## Films that contain sulfur compared by ionisation energy, electron affinity and band gap

The ionisation energy, electron affinity and band gap of 16 films that contain sulfur were calculated with LDA in GPAW and are gathered in the table that follows. The crystal structures used here had been relaxed beforehand with r2SCAN.

| crystal | crystal structure | film | ionisation energy (eV) | electron affinity (eV) | band gap (eV) |
|---|---|---|---|---|---|
| NaHS(110) | P2_1/m | 8.7 Å | 5.2 | 2.25 | 2.97 |
| Ca3SeS2(11-20) | P-6m2 | 6.0 Å | 4.6 | 2.91 | 1.67 |
| MgS(001) | rock salt | 10.4 Å | 5.9 | 3.21 | 2.73 |
| YTlS2(11-20) | R-3m | 7.9 Å | 5.0 | 3.28 | 1.77 |
| Pb2SeS(100) | P4/nmm | 8.5 Å | 4.8 | 3.75 | 1.05 |
| Li3AlGa2Se3S3(010) | Cm | 5.5 Å | 5.3 | 3.76 | 1.49 |
| PbS(001) | rock salt | 14.8 Å | 4.6 | 3.90 | 0.70 |
| TlS(101) | I4/mcm | 7.7 Å | 5.2 | 4.04 | 1.20 |
| ZnS(10-10) | wurtzite | 9.8 Å | 6.3 | 4.09 | 2.16 |
| Mg2SeS(100) | Pmmn | 9.4 Å | 5.2 | 4.33 | 0.86 |
| CdHg4S5(100) | Imm2 | 6.2 Å | 5.8 | 4.89 | 0.94 |
| CuSiAsS(11-20) | R3m | 7.5 Å | 5.4 | 4.90 | 0.54 |
| InBiS2(010) | P2_1/m | 11.1 Å | 5.2 | 4.93 | 0.32 |
| HfSnS4(110) | Imma | 5.2 Å | 6.1 | 5.07 | 0.98 |
| SnSeS(110) | Imma | 10.6 Å | 5.8 | 5.34 | 0.46 |
| ZrSnS4(110) | Imma | 10.3 Å | 6.4 | 5.40 | 1.00 |

Crystals with a larger electron affinity tend to have a smaller band gap, though the trend is not strict. Compare ZnS(10-10) with Pb2SeS(100). The former has the larger electron affinity, 4.09 eV against 3.75 eV, but its band gap is larger, 2.16 eV against 1.05 eV. No crystal here exceeds NaHS(110) in band gap, and none falls below InBiS2(010), whose value of 0.32 eV compares with 2.97 eV for NaHS(110).